The ionisation energy, electron affinity and band gap of 6 films with (11-20) faces were calculated with SIESTA 5.4.2 at the PBEsol+D3 level and are collected in the table. Relaxation of the structures had been done with r2SCAN ahead of these runs.

```
crystal            crystal structure    film  ionisation energy (eV)  electron affinity (eV)  band gap (eV)
GaInAs2(11-20)                   R3m   8.3 Å                    4.93                     3.8            1.2
MgCdAsCl(11-20)                 P3m1   6.6 Å                    5.01                     4.3            0.7
In2AsP(11-20)                    R3m   4.2 Å                    5.26                     3.5            1.8
Mg2Cd3Te5(11-20)                 R3m   6.9 Å                    5.46                     3.5            2.0
Zn3Hg2SeS4(11-20)                R3m   4.0 Å                    5.89                     3.6            2.3
KBrO3(11-20)                     R3m  14.8 Å                    6.38                     2.5            3.9
```

The ionisation energy generally follows the band gap: where one is larger, the other is usually higher. One exception is GaInAs2(11-20), whose band gap of 1.2 eV is larger than the 0.7 eV of MgCdAsCl(11-20), whilst its ionisation energy, 4.93 eV, is lower than 5.01 eV. Averaged over the 3 crystals that contain arsenic, the band gap is 1.2 eV. For the others it is 2.7 eV. At the top end, KBrO3(11-20) reaches a band gap of 3.9 eV, and at the bottom end MgCdAsCl(11-20) has 0.7 eV.